For 17 crystals of three elements, the volume per atom, formation energy and density were calculated with PET-MAD-S 1.6, using UPET, and are collected in the table. The mean atomic mass was obtained from the formula, not from the calculations.

```json
[
  {"crystal": "InAuTe2 (P3m1)", "volume per atom (Å³)": 33.9, "formation energy (eV/atom)": -0.270, "mean atomic mass (u)": 141.7, "density (g/cm³)": 6.947},
  {"crystal": "Al3In2Sb5 (Imm2)", "volume per atom (Å³)": 31.6, "formation energy (eV/atom)": -0.246, "mean atomic mass (u)": 91.9, "density (g/cm³)": 4.838},
  {"crystal": "Al2GaSb3 (Cc)", "volume per atom (Å³)": 29.3, "formation energy (eV/atom)": -0.250, "mean atomic mass (u)": 81.5, "density (g/cm³)": 4.611},
  {"crystal": "HgPbSe2 (R-3m)", "volume per atom (Å³)": 26.5, "formation energy (eV/atom)": -0.389, "mean atomic mass (u)": 141.4, "density (g/cm³)": 8.847},
  {"crystal": "Ca3SnSe4 (Pm-3m)", "volume per atom (Å³)": 26.5, "formation energy (eV/atom)": -1.845, "mean atomic mass (u)": 69.4, "density (g/cm³)": 4.346},
  {"crystal": "MgZnSe2 (R3m)", "volume per atom (Å³)": 24.5, "formation energy (eV/atom)": -1.153, "mean atomic mass (u)": 61.9, "density (g/cm³)": 4.198},
  {"crystal": "Rb3NaH4 (C2)", "volume per atom (Å³)": 23.3, "formation energy (eV/atom)": -0.203, "mean atomic mass (u)": 35.4, "density (g/cm³)": 2.524},
  {"crystal": "CuAg5Sn6 (R-3)", "volume per atom (Å³)": 22.5, "formation energy (eV/atom)": 0.097, "mean atomic mass (u)": 109.6, "density (g/cm³)": 8.085},
  {"crystal": "Ta2CdMo (Heusler)", "volume per atom (Å³)": 17.6, "formation energy (eV/atom)": 0.289, "mean atomic mass (u)": 142.6, "density (g/cm³)": 13.437},
  {"crystal": "Ti2CuAg (P4mm)", "volume per atom (Å³)": 15.6, "formation energy (eV/atom)": -0.083, "mean atomic mass (u)": 66.8, "density (g/cm³)": 7.115},
  {"crystal": "B3SbAs2 (Cm)", "volume per atom (Å³)": 15.1, "formation energy (eV/atom)": 0.074, "mean atomic mass (u)": 50.7, "density (g/cm³)": 5.568},
  {"crystal": "TaCu2W (Heusler)", "volume per atom (Å³)": 14.1, "formation energy (eV/atom)": 0.454, "mean atomic mass (u)": 123.0, "density (g/cm³)": 14.458},
  {"crystal": "HfGe5N8 (Pm)", "volume per atom (Å³)": 13.1, "formation energy (eV/atom)": -0.391, "mean atomic mass (u)": 46.7, "density (g/cm³)": 5.937},
  {"crystal": "B2SbN (R3m)", "volume per atom (Å³)": 12.4, "formation energy (eV/atom)": 0.737, "mean atomic mass (u)": 39.3, "density (g/cm³)": 5.284},
  {"crystal": "Al5InN6 (Cm)", "volume per atom (Å³)": 11.2, "formation energy (eV/atom)": -1.352, "mean atomic mass (u)": 27.8, "density (g/cm³)": 4.126},
  {"crystal": "Al3PN4 (P3m1)", "volume per atom (Å³)": 10.6, "formation energy (eV/atom)": -0.939, "mean atomic mass (u)": 21.0, "density (g/cm³)": 3.304},
  {"crystal": "Mg3H3N (Pm-3m)", "volume per atom (Å³)": 10.4, "formation energy (eV/atom)": -0.536, "mean atomic mass (u)": 12.8, "density (g/cm³)": 2.054}
]
```

The largest volume per atom in the table is found for InAuTe2 (33.9 Å³), the smallest for Mg3H3N (10.4 Å³). Where the volume per atom is larger, the mean atomic mass is usually higher too. An exception is seen for Al2GaSb3 and Ta2CdMo: Al2GaSb3 has the larger volume per atom of the two (29.3 Å³ against 17.6 Å³), yet its mean atomic mass is lower (81.5 u against 142.6 u). Averaged over the 5 crystals that contain nitrogen, the volume per atom is 11.5 Å³. The remaining crystals average 23.4 Å³.